# Calculated density, volume per atom and Young's modulus for crystals of four elements

Below are the density, volume per atom and Young's modulus of 11 crystals of four elements. Every value was computed with PET-OMat-S using UPET.

```
crystal       structure  density (g/cm³)  volume per atom (Å³)  Young's modulus (GPa)
VCrMo4N6           P3m1             8.25                   9.6                    512
Fe2Sb2PS             Pm             6.87                  16.9                    180
HfTaVC3           P-3m1            11.34                  10.9                    452
MnZn2NiTe4         Pmm2             5.56                  28.2                     32
Sr2SnSbP2          P4mm             4.52                  29.3                     56
Mg3Zn2Cd3Te8         Pm             4.78                  33.9                     37
Hf2WGeO8             P2             7.19                  14.3                     73
TiVWC2              R3m             9.07                  11.2                    331
NiCu2Ir2Ru3        C222            13.71                  13.2                    266
Zn3CdSe2S2           Pm             4.72                  23.3                     65
Zn3InSe3S        P4/mmm             5.93                  20.3                     84
```

Of all the entries, VCrMo4N6 comes out with the highest Young's modulus (512 GPa) and MnZn2NiTe4 with the lowest Young's modulus (32 GPa). Crystals with a larger volume per atom mostly show a lower Young's modulus, with some exceptions. This does not hold for Fe2Sb2PS and Hf2WGeO8. The volume per atom of Fe2Sb2PS is larger (16.9 Å³ against 14.3 Å³), but its Young's modulus of 180 GPa is higher than the 73 GPa of Hf2WGeO8. The 3 crystals that contain vanadium have a mean Young's modulus of 432 GPa, compared with 99 GPa for the rest. Whether all of these crystals can be made is not something these calculations show. Some of them have only ever been modelled.